The formation energies shown here for 14 crystals of four elements were not measured but calculated, with PBE as implemented in CP2K 2026.2. The column for the mean atomic mass was determined by the formula of each compound, not by the calculations.

```
crystal,mean atomic mass (u),formation energy (eV/atom)
ZrHf2VO8 (Pmm2),52,-3.1252
SrTi2PbO6 (P4/mmm),49,-2.7077
HfTiSn2O6 (Amm2),56,-2.3986
NbRuW2O8 (Cmmm),57,-1.9426
LuAlBi2O6 (P4/mmm),72,-1.7731
TaNb4CN4 (P-6m2),62,-1.0605
HfNbCo2Si2 (Pmc2_1),74,-0.7636
MgCdSn2S4 (Amm2),63,-0.6064
Al4GaAs4P (R3m),51,-0.5002
Zr3TiAl3Ga (Pm),59,-0.4383
Ni3PtSi2Sn2 (Pm),83,-0.3397
NaLiGaH2 (I4mm),20,-0.1437
PdIr3SiGe (Pmma),131,-0.1314
ZnSi2GeP4 (I-4),40,-0.0967
```

The formation energy was highest for ZnSi2GeP4, at -0.0967 eV/atom, and lowest for ZrHf2VO8, at -3.1252 eV/atom. For these crystals, the mean atomic mass was not a useful guide to the formation energy, as the two showed no clear relation.